### Calculated substitution energy and distance to the site's neighbours for cadmium-doped crystals that contain palladium

Below are substitution energy and distance to the site's neighbours for 7 cadmium-doped crystals that contain palladium. The values come from PBE calculations run in VASP.

| crystal | crystal structure | defect | substitution energy (eV) | mean distance to neighbours (Å) |
|---|---|---|---|---|
| CaPd2 | cubic Laves | Cd-doped, cell of 24 atoms | 0.28 | 2.746 |
| PdBi | NiAs type | Cd-doped, cell of 32 atoms | 0.23 | 2.855 |
| NaPd3O4 | Pm-3n | Cd-doped, cell of 32 atoms | 0.91 | 2.444 |
| ZnAl4Pd | I422 | Cd-doped, cell of 24 atoms | 0.96 | 2.753 |
| Al3Pd2 | P-3m1 | Cd-doped, cell of 30 atoms | 1.29 | 2.699 |
| Tl2PdCl4 | P4/mmm | Cd-doped, cell of 28 atoms | 1.02 | 2.974 |
| LiTlPd2 | I4/mmm | Cd-doped, cell of 32 atoms | -0.30 | 2.847 |

Sorting by distance to the site's neighbours does not bring out any clear order in substitution energy. Cd-doped CaPd2 and Cd-doped ZnAl4Pd have nearly the same distance to the site's neighbours, 2.746 Å and 2.753 Å. Their substitution energy differs clearly: 0.28 eV against 0.96 eV. Each defect is neutral, and its energy counts atoms exchanged with the pure elements.